The values in the table are the maximum gap near the Fermi level and defect formation energy of 9 germanium interstitials, each calculated with PBEsol in VASP 6.6.1.

| crystal | crystal structure | defect | max. gap near the Fermi level (eV) | defect formation energy (eV) |
|---|---|---|---|---|
| SiGe3O8 | C2 | Ge interstitial, cell of 25 atoms | 2.5 | 1.569 |
| Si2GeN4 | P2_1/m | Ge interstitial, cell of 29 atoms | 2.6 | 5.133 |
| Mg4SiGeO8 | P3m1 | Ge interstitial, cell of 29 atoms | 1.4 | 4.377 |
| Ge2SiN4 | Cc | Ge interstitial, cell of 29 atoms | 0.6 | 7.790 |
| Mg2TiGeO6 | R3 | Ge interstitial, cell of 41 atoms | 1.7 | 5.106 |
| SiGe2SnO8 | C2 | Ge interstitial, cell of 25 atoms | 2.0 | 0.776 |
| SiGe | Cm | Ge interstitial, cell of 33 atoms | 0.2 | 3.299 |
| CsRbGe2Br6 | Pm | Ge interstitial, cell of 31 atoms | 1.7 | 1.350 |
| ScInSiGeO7 | P1 | Ge interstitial, cell of 34 atoms | 1.9 | 3.670 |

In this table, the maximum gap near the Fermi level and the defect formation energy showed no clear relation to each other. At one end of the range was the Ge interstitial in Si2GeN4, with a maximum gap near the Fermi level of 2.6 eV. At the other was the Ge interstitial in SiGe, with 0.2 eV.

All defects were treated as neutral. Their energies assumed that atoms were exchanged with the pure elements.